### Computed minimum direct gaps for crystals of three elements

This entry records the minimum direct gaps of 17 crystals of three elements. The values came from PBE calculations run in Quantum ESPRESSO. Before these runs, the structures had been relaxed using PBEsol. The mean atomic mass in the table was not calculated in these runs. It follows from the formula.

```
crystal,structure,mean atomic mass (u),minimum direct gap (eV)
Pb2TeSe,R-3m,155.24,0.5
CsPbI3,Amm2,144.16,1.4
Pb2SeS,P4/mmm,131.36,0.2
Cd3Te2Se,I-4m2,111.90,0.6
AlGa5As6,P3m1,68.76,0.6
Ga2BiN3,Cm,65.07,0.8
Sr3PCl3,Pm-3m,57.17,1.6
GaIn2N3,I4/mmm,56.90,1.0
Y4InN5,R-3m,54.05,1.2
KCdCl3,cubic perovskite,51.57,2.7
ScIn3O6,R3,48.54,2.3
TaAlO4,Pbcn,45.32,3.5
ScGaN2,R-3m,35.67,2.9
Al2InN3,P3m1,35.13,1.2
SnCO4,Cc,32.45,2.6
ZrSi3O8,Cmmm,25.29,3.0
AlB2N3,I-4m2,15.10,3.6
```

AlB2N3 came out with the largest minimum direct gap (3.6 eV), while Pb2SeS had the smallest minimum direct gap (0.2 eV). A larger minimum direct gap tended to go with a lower mean atomic mass in this table.

One case ran the other way: CsPbI3, with the larger minimum direct gap (1.4 eV against 0.8 eV for Ga2BiN3), had a mean atomic mass of 144.16 u, higher than the 65.07 u of Ga2BiN3. Another exception was found for KCdCl3 and Al2InN3. KCdCl3 showed a larger minimum direct gap than Al2InN3, 2.7 eV against 1.2 eV, while its mean atomic mass was higher, 51.57 u against 35.13 u. Averaged over the 3 crystals that contain selenium, the minimum direct gap was 0.4 eV, against 2.0 eV for the rest.